### Calculated elastic constant C33 and formation energy for crystals of three elements

10 crystals of three elements. Columns: elastic constant C33 and formation energy. Values calculated with PBEsol, run in CP2K. Mean atomic mass: taken from the formula, not computed.

```
crystal             C33 (GPa)  mean atomic mass (u)  formation energy (eV/atom)
CsLiI2 (P-3m1)          39.63                 98.41                      -1.480
HgCdTe2 (R3m)           65.25                142.05                      -0.245
LiInSe2 (I4_1/amd)      67.13                 69.93                      -0.761
LuTlSe2 (R-3m)          83.87                134.32                      -1.305
LaIrPb3 (I4mm)          93.12                190.55                      -0.079
YInN2 (P3m1)           103.84                 57.94                      -0.840
CaIr2As2 (I4/mmm)      106.81                114.87                      -0.445
YInN2 (P4/mmm)         296.88                 57.94                      -0.860
WSiO4 (I-4m2)          366.26                 45.99                      -2.005
MoSiC2 (P3m1)          466.87                 37.01                       0.296
```

Of all entries, MoSiC2 has the highest elastic constant C33 and CsLiI2 the lowest (466.87 GPa and 39.63 GPa). Where the mean atomic mass is higher, the elastic constant C33 is mostly lower. Exception: LaIrPb3 has the higher mean atomic mass (190.55 u vs 98.41 u for CsLiI2), but its elastic constant C33 is higher (93.12 GPa vs 39.63 GPa).